**Films with (11-20) faces: band gap, surface energy and ionisation energy**

The table below lists the band gap, surface energy and ionisation energy of 10 films with (11-20) faces, all of which I calculated with LDA in GPAW.

```
crystal         crystal structure    film  band gap (eV)  surface energy (J/m²)  ionisation energy (eV)
In2SiS(11-20)                 R3m   6.4 Å            0.3                  0.574                    5.11
Ba2PCl(11-20)                R-3m   6.8 Å            0.4                  0.756                    3.13
InBAs2(11-20)                 R3m   7.5 Å            0.4                  0.311                    5.00
In2SbAs(11-20)                R3m   8.8 Å            0.7                  0.534                    4.90
AlP(11-20)               wurtzite   5.8 Å            1.2                  1.061                    5.94
Zn2TeSe(11-20)               P3m1   6.1 Å            2.1                  0.411                    5.82
Al2CO(11-20)                P-6m2   6.9 Å            2.3                  1.435                    5.47
MgHgS2(11-20)                 R3m   4.1 Å            2.5                  0.399                    6.29
Al2PN(11-20)                 P3m1   3.4 Å            2.6                  0.580                    5.95
Mg2SeS(11-20)                 R3m  14.2 Å            2.8                  0.623                    6.39
```

A higher ionisation energy mostly goes with a larger band gap in this table. The tendency does not hold for In2SiS(11-20) and In2SbAs(11-20): with 5.11 eV the ionisation energy of In2SiS(11-20) is higher than the 4.90 eV of In2SbAs(11-20), while the band gap of In2SiS(11-20), 0.3 eV, is smaller than that of In2SbAs(11-20), 0.7 eV. No crystal here exceeds the ionisation energy of Mg2SeS(11-20), which is 6.39 eV, and none falls below that of Ba2PCl(11-20), which is 3.13 eV.